For 14 crystals of space group Pnma, the minimum direct gap and formation energy given here come from PBEsol calculations run in GPAW.

\begin{tabular}{lrr}
\hline
crystal & minimum direct gap (eV) & formation energy (eV/atom) \\
\hline
Ca2Ge & 0.197 & -0.635 \\
SrZrO3 & 3.758 & -3.392 \\
LaScO3 & 3.947 & -3.607 \\
CuBiO2 & 0.545 & -0.727 \\
CsPbI3 & 2.413 & -1.224 \\
MgTiO3 & 2.465 & -2.954 \\
Sn2S3 & 0.484 & -0.473 \\
LaTa3O9 & 2.777 & -3.083 \\
CsSnI3 & 2.005 & -1.153 \\
TlPbBr3 & 2.474 & -0.994 \\
MgSiO3 & 5.923 & -2.708 \\
FeB2 & 0.606 & -0.374 \\
CaH2 & 3.569 & -0.619 \\
Cs2O & 1.722 & -0.995 \\
\hline
\end{tabular}

The minimum direct gaps span 0.197 eV (Ca2Ge) to 5.923 eV (MgSiO3). In general, the formation energy is lower where the minimum direct gap is larger. CaH2 and CsSnI3 go against this tendency: CaH2 has the larger minimum direct gap (3.569 eV against 2.005 eV), yet its formation energy is higher (-0.619 eV/atom against -1.153 eV/atom).